### Exercise: comparing Drude plasma energy, longitudinal speed of sound and bulk modulus across crystals of three elements

We start from a table of 8 crystals of three elements. The columns give the Drude plasma energy, longitudinal speed of sound and bulk modulus, which were obtained from PBEsol calculations run in the unnamed plane-wave code.

```
crystal                Drude plasma energy (eV)  longitudinal speed of sound (km/s)  bulk modulus (GPa)
NbMoN2 (Imm2)                               5.0                               8.588               357.8
TiNbN (P3m1)                                2.4                               7.493               229.2
Al3CuRu2 (P4/mmm)                           5.2                               6.600               181.3
RuSiGe (P4/nmm)                             3.4                               6.095               165.1
Ta3VN2 (P3m1)                               5.3                               5.732               275.7
Hf2AlN (R-3m)                               4.3                               5.158               157.7
InNiSn (half-Heusler)                       6.8                               4.262                94.1
GaAg2Au (P-6m2)                             7.1                               3.694               121.3
```

In most rows, the longitudinal speed of sound is lower when the Drude plasma energy is higher. This is a tendency rather than a strict rule. Compare NbMoN2 and RuSiGe. NbMoN2 has the higher Drude plasma energy, 5.0 eV against 3.4 eV. But its longitudinal speed of sound, 8.588 km/s, is higher than the 6.095 km/s of RuSiGe. Splitting the table helps here. The 4 crystals that contain nitrogen average 4.2 eV in Drude plasma energy, while the rest average 5.6 eV.